## Calculated formation energies of crystals of three elements

This table covers 16 crystals of three elements. Their formation energies were calculated with PBEsol using Quantum ESPRESSO. The mean atomic mass is not a calculated result. It follows from the chemical formula.

| crystal | structure | formation energy (eV/atom) | mean atomic mass (u) |
|---|---|---|---|
| TiSiO4 | P2 | -2.9489 | 23 |
| SiGeO4 | P2_1 | -2.2442 | 27 |
| Ca2IrO4 | Cmce | -2.0909 | 48 |
| Zn3CdO4 | R3m | -1.3156 | 47 |
| Hf3TiS8 | Cmmm | -1.2182 | 70 |
| La4BiSb3 | Pm-3m | -1.2099 | 141 |
| RuPbO4 | Cmmm | -0.9271 | 62 |
| YInN2 | R-3m | -0.8851 | 58 |
| Ta5Al2C3 | R-3m | -0.6195 | 99 |
| WMo2N3 | C2/m | -0.5643 | 70 |
| VGaFe2 | Heusler | -0.3547 | 58 |
| Cd3Pd3As2 | Pm | -0.2162 | 101 |
| In3AsP2 | Imm2 | -0.2027 | 80 |
| In3SbAs2 | P3m1 | -0.1351 | 103 |
| In2Co2Au | P3m1 | 0.1032 | 109 |
| GaRu2Bi | P2_1 | 0.1794 | 120 |

Of the crystals listed, GaRu2Bi has the highest formation energy, 0.1794 eV/atom, and TiSiO4 the lowest, -2.9489 eV/atom. A higher mean atomic mass goes, on the whole, with a higher formation energy. La4BiSb3 runs against this tendency: its mean atomic mass of 141 u is higher than that of In3AsP2 (80 u), yet its formation energy, -1.2099 eV/atom, is lower than the -0.2027 eV/atom of In3AsP2.